## Change in volume per atom and distance to the site's neighbours across point defects in crystals that contain sulfur

What follows are the calculated change in volume per atom and distance to the site's neighbours of 13 point defects in crystals that contain sulfur. The method was PBE+D3(BJ), and the program was VASP.

| crystal | crystal structure | defect | change in volume (%) | mean distance to neighbours (Å) |
|---|---|---|---|---|
| ZrSnS4 | P2/m | 25% P | -4.7 | 2.6431 |
| ZrHf2Se2S4 | C2/m | 25% As | -1.9 | 2.6793 |
| GaIn3Se2S2 | P3m1 | 25% I | 2.4 | 3.0864 |
| HfTiSe2S2 | P-3m1 | 12.5% Br | 2.6 | 2.6963 |
| HfSeS | P3m1 | 11.1% Ga, +1% biaxial strain in the (0001) plane | -1.0 | 2.5803 |
| Hf3Ta2Se4S6 | P3m1 | As-doped, cell of 45 atoms | -0.7 | 2.6735 |
| HfS3 | P2_1/m | 4.17% I, +1.5% biaxial strain in the (001) plane | 1.1 | 2.7246 |
| Mo2TeS3 | Imm2 | Sb-doped, cell of 24 atoms | 3.4 | 2.7811 |
| Zr2Hf3Te5S5 | P3m1 | 25% Sc | -0.3 | 2.4823 |
| WMoTe2S2 | P3m1 | 25% In | 3.2 | 3.2876 |
| SnSeS | P3m1 | 11.1% P, +0.75% biaxial strain in the (0001) plane | -3.0 | 2.6011 |
| SnS2 | P6_3mc | 6.25% Cl | 1.0 | 2.7533 |
| WMoS4 | P-6m2 | Sb-doped, −3% biaxial strain in the (0001) plane, cell of 24 atoms | 0.6 | 2.5246 |

The distance to the site's neighbours spans a range from 2.4823 Å for Zr2Hf3Te5S5 with 25% Sc to 3.2876 Å for WMoTe2S2 with 25% In. In most cases, the crystals with the larger distance to the site's neighbours also show the larger change in volume per atom. The tendency does not hold for ZrSnS4 with 25% P and Zr2Hf3Te5S5 with 25% Sc. Of the two, ZrSnS4 with 25% P has the larger distance to the site's neighbours, at 2.6431 Å compared with 2.4823 Å. But its change in volume per atom of -4.7 % is smaller than the -0.3 % of Zr2Hf3Te5S5 with 25% Sc. ZrSnS4 with 25% P and As-doped Hf3Ta2Se4S6 have nearly the same distance to the site's neighbours, 2.6431 Å and 2.6735 Å. Their change in volume per atom differs clearly, -4.7 % against -0.7 %.